The following table gives calculated formation energy and lattice parameter c for 6 crystals of space group I4/m that contain gold. The calculations used PET-OMat-S and were carried out with UPET.

\begin{tabular}{lrr}
\hline
crystal & formation energy (eV/atom) & c (Å) \\
\hline
VAu4 & -0.0256 & 4.013 \\
CoAu4 & 0.1361 & 5.021 \\
Au4W & 0.3919 & 4.060 \\
MnAu4 & -0.1062 & 4.022 \\
CrAu4 & 0.0004 & 4.041 \\
TiAu4 & -0.3106 & 4.014 \\
\hline
\end{tabular}

Within the table, the formation energy is highest for Au4W, at 0.3919 eV/atom, and lowest for TiAu4, at −0.3106 eV/atom. As a tendency, the formation energy is higher for crystals whose lattice parameter c is larger. The tendency does not hold for CoAu4 and Au4W. Although the lattice parameter c of CoAu4 is larger (5.021 Å compared with 4.060 Å), its formation energy, 0.1361 eV/atom, is lower than that of Au4W, 0.3919 eV/atom.